Calculated surface energy and mean nearest-neighbour distance of films with (001) faces

Below are calculated values for 17 films with (001) faces. The table gives the surface energy and mean nearest-neighbour distance, computed with SevenNet-l3i5+D3(BJ) in SevenNet.

| crystal | crystal structure | film | surface energy (J/m²) | mean nearest-neighbour distance (Å) |
|---|---|---|---|---|
| KF(001) | rock salt | 13.6 Å | 0.34 | 2.66 |
| ScTaO4(001) | P2/c | 5.2 Å | 1.44 | 1.91 |
| Li2CO3(001) | C2/c | 8.7 Å | 0.37 | 1.49 |
| HfO2(001) | Pbca | 10.1 Å | 1.94 | 2.04 |
| HfPdSi(001) | Pnma | 15.0 Å | 2.64 | 2.55 |
| ZnP2O6(001) | C2/c | 9.5 Å | 1.15 | 1.57 |
| Al2O3(001) | C2/m | 21.7 Å | 1.79 | 1.78 |
| ReTeS(001) | F-43m | 10.0 Å | 0.81 | 2.47 |
| LiAlO2(001) | P4_12_12 | 9.4 Å | 1.95 | 1.78 |
| GeSnO4(001) | P2_1/c | 7.7 Å | 1.58 | 1.87 |
| CdAs(001) | Pbca | 8.2 Å | 0.60 | 2.56 |
| NbInO4(001) | P2/c | 10.4 Å | 1.39 | 1.96 |
| SiO2(001) | rutile | 9.4 Å | 2.97 | 1.73 |
| Ag2CO3(001) | P2_1/m | 14.8 Å | 0.58 | 1.59 |
| MgO(001) | rock salt | 8.3 Å | 1.34 | 2.10 |
| AgAsO2(001) | C2 | 12.6 Å | 0.50 | 1.92 |
| Ba2PbO4(001) | I4/mmm | 20.1 Å | 0.71 | 2.32 |

SiO2(001) has the highest surface energy in the table, 2.97 J/m². KF(001) has the lowest, 0.34 J/m². The mean nearest-neighbour distance does not follow the surface energy in any clear way here.